**Computed band gap and lattice parameter a for a set of crystals of space group P3_121 that contain oxygen**

For 10 crystals of space group P3_121 that contain oxygen, the band gap and lattice parameter a were calculated with PBEsol. The program used was VASP. The table below shows the results. The mean atomic mass in the table is not a result of the calculations. It follows directly from the chemical formula.

| crystal | band gap (eV) | a (Å) | mean atomic mass (u) |
|---|---|---|---|
| BaHgO2 | 2.4 | 6.038 | 92.5 |
| BaZnO2 | 2.3 | 5.879 | 58.7 |
| BaCoO2 | 0.0 | 5.727 | 57.1 |
| Ga2O3 | 1.7 | 5.179 | 37.5 |
| FePO4 | 1.2 | 5.107 | 25.1 |
| InAsO4 | 2.4 | 5.073 | 42.3 |
| GaPO4 | 4.6 | 4.924 | 27.4 |
| BPO4 | 7.1 | 4.493 | 17.6 |
| InNO4 | 1.7 | 4.352 | 32.1 |
| CO2 | 6.1 | 4.028 | 14.7 |

When the crystals are compared by lattice parameter a, those with a larger lattice parameter a mostly also have a higher mean atomic mass. The tendency does not hold for FePO4 and InNO4. For FePO4, the lattice parameter a is 5.107 Å and the mean atomic mass is 25.1 u. For InNO4, they are 4.352 Å and 32.1 u. So FePO4 has the larger lattice parameter a but the lower mean atomic mass. For the 3 crystals that contain barium, the mean lattice parameter a is 5.881 Å, compared with 4.737 Å for the others. The lattice parameter a is largest for BaHgO2, at 6.038 Å, and smallest for CO2, at 4.028 Å.

PBEsol usually gives band gaps that are smaller than measured ones.